Calculated Debye temperature and volume per atom for 16 crystals that contain nickel are given in the table. The calculations used SevenNet-l3i5 as implemented in SevenNet 0.13.0.

```
crystal      structure  elastic Debye temperature (K)  volume per atom (Å³)
Ba2CoNiSe4        P4mm                         190.27                24.706
Ni3CuAg2Sn2       Pmm2                         233.65                15.156
Ti2Al9NiPt3         R3                         284.88                16.494
CoNiCu3Pt         P4mm                         297.97                12.268
Ni2PdPt           C2/m                         311.89                13.518
AlFe3Ni3Sb        Amm2                         344.46                12.567
Nb2CoNiSi2        R-3m                         353.42                15.496
V6NiGe            Pm-3                         355.92                13.172
VFeNi3Pd3        P-4m2                         357.69                12.873
Ni4Pd             C2/m                         367.64                11.885
MnNiP2           P-3m1                         391.73                12.533
Al3NiRhRu         P4mm                         392.97                13.201
Ti4Ni4SiGe3         Pm                         407.29                13.826
MnNi         CsCl type                         418.40                12.415
MnFe2Ni9        P4/mmm                         441.85                11.108
Fe2CoNi2          P4/m                         442.36                11.086
```

- The Debye temperature and the volume per atom broadly move in opposite directions. Crystals with a higher Debye temperature mostly have a smaller volume per atom.
- This does not hold for Ti4Ni4SiGe3 and CoNiCu3Pt. Although the Debye temperature of Ti4Ni4SiGe3 is higher (407.29 K compared with 297.97 K), its volume per atom is larger (13.826 Å³ compared with 12.268 Å³).
- For the 3 crystals that contain manganese, the Debye temperature averages 417.33 K. The remaining crystals average 333.88 K.
- The Debye temperature ranges from 190.27 K for Ba2CoNiSe4 to 442.36 K for Fe2CoNi2.

As a caveat, the calculations do not demonstrate that all of these crystals can be produced. Some of them have so far been described only on paper.